Surface energy and mean nearest-neighbour distance for a set of films that contain zinc

For 9 films that contain zinc, the surface energy and mean nearest-neighbour distance given here were calculated with PET-MAD-S 1.6, using UPET 0.3.1.

| crystal | crystal structure | film | surface energy (J/m²) | mean nearest-neighbour distance (Å) |
|---|---|---|---|---|
| LiZnN(110) | half-Heusler | 8.7 Å | 1.16 | 2.058 |
| NaZn2Ga2(100) | I4/mmm | 5.9 Å | 0.74 | 2.612 |
| ZnGeAs2(11-20) | R3m | 4.0 Å | 0.52 | 2.359 |
| Zn2Cd3TeSe4(010) | Cm | 6.5 Å | 0.39 | 2.513 |
| ZnIrRuSn(110) | P4mm | 6.6 Å | 1.52 | 2.615 |
| ZnCd3Se4(11-20) | P3m1 | 6.3 Å | 0.34 | 2.526 |
| ZnCd2Te2S(11-20) | P3m1 | 6.5 Å | 0.34 | 2.556 |
| MgZn3O4(11-20) | P3m1 | 4.9 Å | 1.30 | 1.896 |
| BaZnGaPt(11-20) | R3m | 8.8 Å | 0.82 | 2.695 |

- At the upper end of the mean nearest-neighbour distance values stands BaZnGaPt(11-20), with 2.695 Å. At the lower end stands MgZn3O4(11-20), with 1.896 Å.
- The surface energy does not appear to follow the mean nearest-neighbour distance in any systematic way for the crystals listed here.
- NaZn2Ga2(100) and ZnIrRuSn(110) have nearly the same mean nearest-neighbour distance, 2.612 Å and 2.615 Å, yet differ clearly in surface energy, with 0.74 J/m² against 1.52 J/m².